For 8 crystals of space group P-3m1, the band gaps shown below come from calculations with r2SCAN+rVV10, run in VASP. Before these calculations, the crystal structures had been relaxed with PBE+D3(BJ). No calculation was needed for the mean atomic mass, which the formula determines.

| crystal | band gap (eV) | mean atomic mass (u) |
|---|---|---|
| Ti5Se8S2 | 0.000 | 62.3 |
| TaMoS4 | 0.000 | 67.5 |
| TaSn2S6 | 0.000 | 67.9 |
| TiTeS | 0.000 | 69.2 |
| ZrHf2S6 | 1.022 | 71.2 |
| Zr5Se8S2 | 0.394 | 76.8 |
| MoTeSe | 0.430 | 100.8 |
| Hf5Se8S2 | 0.594 | 105.9 |

By and large, the higher the mean atomic mass, the larger the band gap. The tendency has exceptions, among them MoTeSe and ZrHf2S6. Although the mean atomic mass of MoTeSe is higher, at 100.8 u against 71.2 u, its band gap is smaller: 0.430 eV against 1.022 eV.